The table lists the formation energy, volume per atom and density of 16 crystals of space group R3m, calculated with optB88-vdW in CP2K.

```
crystal       formation energy (eV/atom)  volume per atom (Å³)  density (g/cm³)
AlB4N5                             −1.22                 6.856            3.397
GaB4N5                             −0.94                 7.054            4.308
AlGa4N5                            −0.83                11.634            5.365
WSeS                               −0.78                19.841            8.226
ReMoS4                             −0.76                18.487            6.144
Zr2NbMoC4                          −0.67                11.864            7.337
ZnPbS2                             −0.66                27.199            5.139
InB4N5                             −0.64                 7.795            4.859
AlInAsCl                           −0.57                29.557            3.542
GaInSe2                            −0.53                28.163            5.048
AlGa4As5                           −0.39                23.967            4.715
Al3In2As3N2                        −0.32                20.281            4.613
Al3In2Sb2As3                       −0.31                28.650            4.514
GeSnBi2Te5                         −0.21                35.220            6.534
GeSnSb2Te5                         −0.15                33.996            5.823
Si6GeSnC6                           0.17                12.555            4.080
```

GeSnBi2Te5 has the largest volume per atom in the table (35.220 Å³). The smallest belongs to AlB4N5 (6.856 Å³). Where the volume per atom is larger, the formation energy is usually higher as well. AlInAsCl runs against this: its volume per atom is larger than that of Si6GeSnC6 (29.557 Å³ against 12.555 Å³), yet its formation energy is lower (−0.57 eV/atom against 0.17 eV/atom). Down one group of the periodic table, the volume per atom rises at every step: AlB4N5 6.856 Å³, GaB4N5 7.054 Å³, InB4N5 7.795 Å³. A mean volume per atom of 7.235 Å³ holds for the 3 crystals that contain boron, and one of 23.186 Å³ for the others.

Such calculations leave open whether all of these crystals can be made. Several are known only on paper.